Mean nearest-neighbour distance and density for a set of crystals of space group Imm2 that contain phosphorus

The table below lists the mean nearest-neighbour distance and density of 9 crystals of space group Imm2 that contain phosphorus, calculated with PET-OMAD-S+D3(BJ) in UPET. Unlike the other columns, the mean atomic mass is taken from the formula rather than from the calculations.

| crystal | mean atomic mass (u) | mean nearest-neighbour distance (Å) | density (g/cm³) |
|---|---|---|---|
| In3AsP2 | 80 | 2.5341 | 5.22 |
| Ga2InAs2P | 73 | 2.4230 | 5.27 |
| Ga2In3AsP4 | 68 | 2.4309 | 4.92 |
| Ga3AsP2 | 58 | 2.3440 | 4.72 |
| AlGaInP3 | 51 | 2.3757 | 3.96 |
| Al3In2P5 | 47 | 2.3762 | 3.56 |
| Al5As2P3 | 38 | 2.3637 | 3.01 |
| Ga2B3P5 | 33 | 2.0323 | 3.84 |
| Al2BP3 | 26 | 2.0959 | 2.61 |

Mean atomic mass and mean nearest-neighbour distance follow each other loosely: the crystals with a higher mean atomic mass are mostly those with a larger mean nearest-neighbour distance. A counterexample is given by Ga3AsP2 and Al3In2P5. Although Ga3AsP2 has the higher mean atomic mass (58 u against 47 u), a smaller mean nearest-neighbour distance is obtained for it (2.3440 Å against 2.3762 Å). The smallest mean nearest-neighbour distance is obtained for Ga2B3P5 (2.0323 Å) and the largest mean nearest-neighbour distance for In3AsP2 (2.5341 Å).